Table: formation energy and density of states near the Fermi level of crystals of space group P-3m1 that contain silicon

For 10 crystals of space group P-3m1 that contain silicon, the table lists formation energy and density of states near the Fermi level. These are calculated values, obtained with PBE in CP2K. I worked out the mean atomic mass from each formula, so it isn't a product of the calculations.

```
crystal     formation energy (eV/atom)  DOS within 0.2 eV of the Fermi level (states/eV per atom)  mean atomic mass (u)
Ni3PtSi2                       -0.4855                                                       0.56                 71.22
Ni3PdSi2                       -0.4652                                                       0.56                 56.44
MgCu2SiS4                      -0.3526                                                       0.43                 38.47
Ni3IrSi2                       -0.4730                                                       0.41                 70.74
CoIr2Si6                       -0.3932                                                       0.32                 67.99
AlCo2Si2                       -0.4796                                                       0.31                 40.20
Ni2RuSi6                       -0.3025                                                       0.27                 43.00
Co2PdSi6                       -0.3120                                                       0.25                 43.64
CoNi2Si6                       -0.3610                                                       0.20                 38.31
LiAl2AgSi2                      0.1125                                                       0.16                 37.49
```

- The mean atomic mass hardly differs between MgCu2SiS4 (38.47 u) and CoNi2Si6 (38.31 u), whereas the density of states near the Fermi level does: 0.43 states/eV per atom for MgCu2SiS4, 0.20 states/eV per atom for CoNi2Si6.
- If you compare two crystals, the one with the higher mean atomic mass usually has the higher density of states near the Fermi level as well.
- Take Co2PdSi6 and MgCu2SiS4, which do not fit: the mean atomic mass of Co2PdSi6 is higher (43.64 u, against 38.47 u for MgCu2SiS4), whilst its density of states near the Fermi level is lower (0.25 states/eV per atom, against 0.43 states/eV per atom).